Consider 10 crystals of space group R-3c. For each of them, Young's modulus, bulk modulus, linear thermal expansion coefficient at 300 K and Debye temperature were calculated with PBEsol, using VASP 6.6.1, and the results are collected in the table.

| crystal | Young's modulus (GPa) | bulk modulus (GPa) | linear thermal expansion at 300 K (×10⁻⁶/K) | elastic Debye temperature (K) |
|---|---|---|---|---|
| GaBO3 | 273.25 | 202.3 | 6 | 752.1 |
| InBO3 | 188.54 | 165.9 | 5 | 550.5 |
| AlBO3 | 352.12 | 216.8 | 5 | 1044.3 |
| Al2S3 | 142.47 | 102.7 | 8 | 564.1 |
| IrF3 | 76.09 | 64.3 | 11 | 267.9 |
| La2O3 | 110.39 | 106.4 | 8 | 332.1 |
| LiNO3 | 70.63 | 43.8 | 39 | 536.7 |
| AlF3 | 123.81 | 40.5 | 20 | 644.6 |
| InF3 | 44.93 | 18.6 | 27 | 273.9 |
| Ga2Se3 | 52.74 | 73.6 | 13 | 218.8 |

If the rows are compared pairwise, the one with the larger linear thermal expansion coefficient at 300 K usually has the lower bulk modulus. Compare GaBO3 with InBO3. With 6 ×10⁻⁶/K against 5 ×10⁻⁶/K, GaBO3 has the larger linear thermal expansion coefficient at 300 K, and still its bulk modulus is higher: 202.3 GPa against 165.9 GPa. Averaged over the 3 crystals that contain boron, the bulk modulus comes to 195.0 GPa, compared with 64.3 GPa for the rest.